Density of states near the Fermi level, lattice parameter a and formation energy of crystals of space group F-43m that contain aluminium

For 7 crystals of space group F-43m that contain aluminium, we calculated the density of states near the Fermi level, lattice parameter a and formation energy with MS-B86bl as implemented in VASP.

| crystal | DOS within 0.2 eV of the Fermi level (states/eV per atom) | a (Å) | formation energy (eV/atom) |
|---|---|---|---|
| TiAlNiCu | 0.51 | 5.93 | −0.52 |
| TiAlCuRh | 0.74 | 6.06 | −0.68 |
| TiAlCuIr | 0.76 | 6.07 | −0.70 |
| TiAlCuPt | 0.40 | 6.12 | −0.79 |
| HfTaAl4 | 0.46 | 7.34 | −0.29 |
| HfTiAl4 | 0.36 | 7.38 | −0.38 |
| ZrHfAl4 | 0.34 | 7.49 | −0.49 |

On the whole, the lattice parameter a and the density of states near the Fermi level move in opposite directions, with a larger lattice parameter a mostly matching a lower density of states near the Fermi level. The tendency does not hold for TiAlCuIr and TiAlNiCu. Although TiAlCuIr has a larger lattice parameter a, 6.07 Å compared with 5.93 Å, its density of states near the Fermi level of 0.76 states/eV per atom is higher than the 0.51 states/eV per atom of TiAlNiCu.

The largest lattice parameter a in the table belongs to ZrHfAl4, at 7.49 Å, and the smallest lattice parameter a to TiAlNiCu, at 5.93 Å. For the 4 crystals that contain copper, the mean lattice parameter a is 6.04 Å. The remaining crystals average 7.40 Å.